**Table of point defects in crystals that contain titanium: defect formation energy and outward shift of the neighbours**

Calculated defect formation energy and outward shift of the neighbours are given for 10 point defects in crystals that contain titanium. The calculations were done with PBEsol in VASP 6.6.1.

```
crystal,crystal structure,defect,defect formation energy (eV),mean outward shift of neighbours (Å)
TiO2,P4_2/mnm,"O vacancy, −1.2% biaxial strain in the (001) plane, cell of 23 atoms",0.19,0.320
TiPbBi2O6,R3,"Bi vacancy (site 2 of 2), cell of 29 atoms",3.68,0.282
CdTiO3,Imma,"Ti vacancy, cell of 39 atoms",15.08,0.126
Ti2NbCN2,P3m1,"Ti vacancy (next to 6 N), cell of 23 atoms",3.91,0.078
ZrTiN2,P4/mmm,"Zr-on-Ti antisite, cell of 32 atoms",-0.25,0.052
TiS,NiAs type,"S vacancy, cell of 35 atoms",4.32,0.052
Ti4CN3,Cmmm,"C-on-N antisite (site 1 of 2), cell of 32 atoms",2.01,-0.011
TiAlCo2,P4/mmm,"Al vacancy, cell of 31 atoms",2.81,-0.013
TiNbSi4,Amm2,"Nb vacancy, cell of 29 atoms",1.85,-0.121
TiCdAsP,R3m,"Ti vacancy, +1% biaxial strain in the (0001) plane, cell of 31 atoms",2.18,-0.619
```

A clear link between defect formation energy and outward shift of the neighbours is not seen here. Of these crystals, 3 contain oxygen. Their mean outward shift of the neighbours is 0.243 Å. For the others, it is -0.083 Å. The outward shift of the neighbours ranges from -0.619 Å for the Ti vacancy in TiCdAsP to 0.320 Å for the O vacancy in TiO2.